### A table of mean nearest-neighbour distance and density for crystals of two elements

This table lists the mean nearest-neighbour distance and density of 20 crystals of two elements. The values were calculated with GFN1-xTB in tblite. The calculations did not produce the mean atomic mass. It was worked out from the formula.

```
crystal  structure  mean nearest-neighbour distance (Å)  density (g/cm³)  mean atomic mass (u)
Si9Sn7         R3m                                2.504              4.2                 67.73
WSe2          Pa-3                                2.543              9.8                113.93
Si5Ge3          Pm                                2.440              3.3                 44.79
BP       rock salt                                2.195              3.3                 20.89
VN       rock salt                                2.027              6.5                 32.47
Si3Sn       Pmn2_1                                2.432              3.5                 50.74
NaC12       P6/mmm                                1.516              2.3                 12.86
Nb7Au        Im-3m                                2.847              9.9                105.91
SiGe3         C2/m                                2.464              4.3                 61.49
SiGe4         C2/m                                2.479              4.4                 63.72
Si5Ge        I-4m2                                2.429              2.6                 35.51
Ge2Sn     I4_1/amd                                2.533              5.5                 87.99
Ge7Sn5          P3                                2.539              5.6                 91.83
Ge13Sn3         Cm                                2.498              5.3                 81.27
SiGe2         P3m1                                2.469              4.1                 57.78
Ge7Sn           Cm                                2.498              5.2                 78.39
Si3Ge           P3                                2.429              2.9                 39.22
Si4Ge         R-3m                                2.430              2.7                 36.99
Ge3C2          R3m                                1.969              5.2                 48.38
BeSe         P-3m1                                2.189              3.8                 43.99
```

Crystals with a larger mean nearest-neighbour distance tend to have a higher mean atomic mass as well. This is a general trend and not a strict rule. Comparing Si5Ge and Ge3C2 shows an exception. The mean nearest-neighbour distance is larger for Si5Ge (2.429 Å) than for Ge3C2 (1.969 Å). The mean atomic mass, however, is lower for Si5Ge (35.51 u) than for Ge3C2 (48.38 u). The table spans values of the mean nearest-neighbour distance from 1.516 Å to 2.847 Å. The top value is found for Nb7Au. The bottom value is found for NaC12.